Here we collect 10 crystals that contain zirconium and list their transverse speed of sound and longitudinal speed of sound. All values were calculated with PET-OMat-S, using UPET.

| crystal | transverse speed of sound (km/s) | longitudinal speed of sound (km/s) |
|---|---|---|
| ZrTiRe4 (P6_3mc) | 2.03 | 4.796 |
| ZrFe2PbO6 (R3) | 2.81 | 5.480 |
| ZrRu2Si2 (I4/mmm) | 3.24 | 6.258 |
| ZrCo3P2 (P6/mmm) | 3.25 | 6.415 |
| ZrHf2TiN4 (Cm) | 3.68 | 6.502 |
| ZrMo3N4 (C2/m) | 3.35 | 6.835 |
| ZrNbCN (Pmm2) | 3.74 | 7.062 |
| Zr2Ta2VN5 (P-6m2) | 4.18 | 7.146 |
| Zr5HfC2N4 (Pm) | 4.28 | 7.320 |
| Zr4CrN5 (Immm) | 4.24 | 7.568 |

The longitudinal speed of sound runs from 4.796 km/s for ZrTiRe4 up to 7.568 km/s for Zr4CrN5. You will see that longitudinal speed of sound and transverse speed of sound tend to rise together: where the longitudinal speed of sound is higher, the transverse speed of sound is mostly higher as well. ZrMo3N4 and ZrHf2TiN4 run against this: ZrMo3N4 has the higher longitudinal speed of sound (6.835 km/s against 6.502 km/s), yet its transverse speed of sound is lower (3.35 km/s against 3.68 km/s). The 6 crystals that contain nitrogen have a mean longitudinal speed of sound of 7.072 km/s. For the others the mean is 5.737 km/s.